**Table of volume per atom and density for crystals of space group P2_1/c**

The table below lists 12 crystals of space group P2_1/c with their volume per atom and density, all calculated with MACE-MPA-0 in MACE.

```
crystal   volume per atom (Å³)  density (g/cm³)
BaPSe3                    30.6              4.4
La2Se2O                   24.7              6.1
PdBi                      21.9             12.0
Ba2Bi2O5                  20.2              7.1
BaBiO3                    17.2              7.6
Sr2CaWO6                  14.4              5.7
Zn3Sb2O8                  14.2              5.1
Co2SiGe                   12.5              7.3
NbNO                      11.1              6.1
MgSiO3                    10.8              3.1
VO2                        9.7              4.7
FeNiB2                     7.9              7.1
```

Sorting by volume per atom does not put the density in any recognizable order. Density is mass per atom over volume per atom. In units of u and Å³, the ratio times 1.6605 is the density in g/cm³. For the 3 crystals that contain bismuth, the mean density comes to 8.9 g/cm³, compared with 5.5 g/cm³ for all other entries. Of all entries, PdBi has the highest density (12.0 g/cm³), while the density of MgSiO3 is lowest (3.1 g/cm³).